# Calculated density of states near the Fermi level and work function of films with (001) faces

This table gathers calculated values of the density of states near the Fermi level and work function for 9 films with (001) faces. All of them come from PBEsol calculations run in Quantum ESPRESSO.

```
crystal          crystal structure                     film  DOS within 0.2 eV of the Fermi level (states/eV per atom)  work function (eV)
ZrN(001)                 rock salt                   11.4 Å                                                      0.340                 2.4
Ti4VCN4(001)                  Immm                   14.9 Å                                                      0.399                 3.4
TaNbC2(001)                      –   9 Å, Nb at the surface                                                      0.420                 3.6
BaPtAs(001)                  P2_13                   10.1 Å                                                      0.430                 3.3
CoNi2Si3(001)                    –   8 Å, Co at the surface                                                      0.431                 4.6
InCu2Ag2Sn(001)                  –  13 Å, In at the surface                                                      0.439                 4.4
TaNiB2(001)                   Pnma                   12.2 Å                                                      0.475                 4.9
NaNiSe2(001)                  C2/c                    7.3 Å                                                      0.689                 4.7
TiCu(001)                   P4/nmm                    5.8 Å                                                      2.253                 4.2
```

Looking at the density of states near the Fermi level column, TiCu(001) stands at the top with 2.253 states/eV per atom, whereas ZrN(001), at 0.340 states/eV per atom, has the lowest density of states near the Fermi level of the table. For most pairs of crystals in the table, the one whose work function is larger also has the higher density of states near the Fermi level. A counterexample appears with CoNi2Si3(001) and TiCu(001): with 4.6 eV against 4.2 eV, CoNi2Si3(001) has the larger work function, and still its density of states near the Fermi level is lower, at 0.431 states/eV per atom compared with 2.253 states/eV per atom.